### Point defects in crystals that contain nitrogen: distance to the site's neighbours and change in volume per atom

The table lists distance to the site's neighbours and change in volume per atom for 9 point defects in crystals that contain nitrogen. All values were calculated at the PET-MAD-S 1.6+D3(BJ) level with UPET.

\begin{tabular}{lrrrr}
\hline
crystal & crystal structure & defect & mean distance to neighbours (Å) & change in volume (\%) \\
\hline
ScAlN2 & R-3m & Si-doped, cell of 28 atoms & 1.9851 & -0.775 \\
Ga2In5N7 & R3m & 6.67\% Ge & 1.8969 & -1.580 \\
Ga3AlN4 & Cm & 16.7\% Zn & 1.9828 & 0.633 \\
Al2In2AsN3 & Pm & 8.33\% O & 1.8167 & 0.586 \\
YSc4AlN6 & C2 & 16.7\% C & 2.2611 & 2.385 \\
InN & zinc blende & C-doped, cell of 32 atoms & 2.1532 & 0.590 \\
GaIn3N4 & Cm & Cd-doped, +1.2\% biaxial strain in the (001) plane, cell of 32 atoms & 2.2418 & 1.237 \\
Ge3N4 & P6\_3/m & 3.12\% O & 1.9095 & 0.121 \\
In6As5N & P31m & Ga-doped, cell of 36 atoms & 1.9706 & -1.347 \\
\hline
\end{tabular}

The change in volume per atom ranges from −1.580 % for Ga2In5N7 with 6.67% Ge to 2.385 % for YSc4AlN6 with 16.7% C. A larger distance to the site's neighbours mostly goes with a larger change in volume per atom here.

An example against the trend: Ga-doped In6As5N has a distance to the site's neighbours of 1.9706 Å, Al2In2AsN3 with 8.33% O one of 1.8167 Å. The change in volume per atom of Ga-doped In6As5N is −1.347 %, which is smaller than 0.586 % for Al2In2AsN3 with 8.33% O. Ga2In5N7 with 6.67% Ge has a distance to the site's neighbours of 1.8969 Å and Ge3N4 with 3.12% O one of 1.9095 Å. Their change in volume per atom values, −1.580 % and 0.121 %, lie well apart.